### Volume per atom, formation energy and maximum zone-centre phonon frequency without LO shift in crystals of space group Cmcm

I calculated the volume per atom, formation energy and maximum zone-centre phonon frequency without LO shift of 14 crystals of space group Cmcm with r2SCAN in VASP 6.6.1, and the table below lists the results.

| crystal | volume per atom (Å³) | formation energy (eV/atom) | max. phonon at Γ, no LO shift (cm⁻¹) |
|---|---|---|---|
| CrB | 8.227 | -0.386 | 844 |
| VAlO4 | 10.767 | -2.877 | 998 |
| VGaO4 | 11.525 | -2.356 | 971 |
| ScVO4 | 13.095 | -3.155 | 954 |
| VInO4 | 13.608 | -2.306 | 949 |
| VGa | 13.945 | -0.175 | 319 |
| CaTeO4 | 15.294 | -1.841 | 852 |
| HfAl | 18.706 | -0.454 | 407 |
| CuAgSe | 20.052 | -0.113 | 219 |
| YbSi | 22.895 | -0.693 | 392 |
| YAg | 24.617 | -0.324 | 147 |
| ThAl | 26.858 | -0.374 | 344 |
| LaAu | 27.682 | -0.923 | 121 |
| CsAuSe | 36.891 | -0.899 | 228 |

- In this set the maximum zone-centre phonon frequency without LO shift is lowest for LaAu (121 cm⁻¹) and highest for VAlO4 (998 cm⁻¹).
- As a rule, a larger volume per atom goes with a lower maximum zone-centre phonon frequency without LO shift in this table.
- Compare ScVO4 with CrB: the first has the larger volume per atom (13.095 Å³ against 8.227 Å³) and still the higher maximum zone-centre phonon frequency without LO shift (954 cm⁻¹ against 844 cm⁻¹).
- A further exception appears when I compare ThAl with CuAgSe. ThAl has the larger volume per atom of the two, 26.858 Å³ against 20.052 Å³, yet the maximum zone-centre phonon frequency without LO shift of ThAl is higher, with 344 cm⁻¹ against 219 cm⁻¹ for CuAgSe.
- Averaged over the 5 crystals that contain oxygen, the maximum zone-centre phonon frequency without LO shift is 945 cm⁻¹. For the rest it is 336 cm⁻¹.